## Calculated volume per atom and band gap: crystals that contain oxygen

Calculated volume per atom and band gap of 14 crystals that contain oxygen are given below. Method: r2SCAN. Program: unnamed code.

| crystal | structure | volume per atom (Å³) | band gap (eV) |
|---|---|---|---|
| Zn4SiGe3O12 | R3 | 9.20 | 2.9 |
| GeSnO4 | P-6m2 | 24.45 | 2.9 |
| Ca5ZnO6 | Amm2 | 15.47 | 2.5 |
| Bi4I3BrO4 | Pm | 25.54 | 2.3 |
| Li2NbBiO6 | R3 | 11.00 | 2.0 |
| Y4Cu4SeS3O4 | I4mm | 15.46 | 1.9 |
| SiSn6O8 | F-43m | 18.52 | 1.8 |
| HfWO5 | Pmc2_1 | 16.70 | 1.3 |
| MoO3 | P4/ncc | 13.64 | 0.9 |
| TaIrO4 | P2_1/c | 10.26 | 0.6 |
| In3Cu5O4 | P2 | 16.47 | 0.0 |
| BaSrRuO4 | I4mm | 14.35 | 0.0 |
| Ta3NbO8 | Cm | 13.00 | 0.0 |
| Ti3AsO2 | P-3m1 | 11.93 | 0.0 |

Of the crystals listed, Bi4I3BrO4 has the largest volume per atom and Zn4SiGe3O12 the smallest. Band gap and volume per atom show no clear relation in this table.